The table below lists the ionisation energy, band gap and electron affinity of 9 films with (100) faces, all of which were calculated with HSEsol in the unnamed code. Before these calculations, the structures of the crystals had been relaxed with a different method, PBE.

| crystal | crystal structure | film | ionisation energy (eV) | band gap (eV) | electron affinity (eV) |
|---|---|---|---|---|---|
| KLaHf2O6(100) | Imm2 | 11.7 Å | 6.9 | 5.24 | 1.705 |
| KAlBrF3(100) | – | 7 Å, Br at the surface | 7.9 | 5.69 | 2.189 |
| KAlClF3(100) | – | 7 Å, Cl at the surface | 8.8 | 6.53 | 2.257 |
| La4Se3N2(100) | Pnnm | 14.4 Å | 3.6 | 1.15 | 2.484 |
| SnPb4S5(100) | I4/mmm | 8.5 Å | 4.9 | 1.70 | 3.214 |
| SiO2(100) | – | 8 Å, O at the surface | 10.0 | 6.44 | 3.564 |
| TaVO5(100) | Pmn2_1 | 5.6 Å | 7.5 | 2.98 | 4.538 |
| TiWO5(100) | Pmn2_1 | 5.7 Å | 8.2 | 3.09 | 5.105 |
| TiSiO4(100) | Cmmm | 15.7 Å | 8.7 | 2.41 | 6.343 |

In most cases, the crystals with a larger band gap are also the ones whose ionisation energy is higher, so the two properties tend to rise together. One exception can be seen when comparing KLaHf2O6(100) with TiSiO4(100). Although KLaHf2O6(100) has the larger band gap (5.24 eV against 2.41 eV), its ionisation energy of 6.9 eV is lower than that of TiSiO4(100), which is 8.7 eV.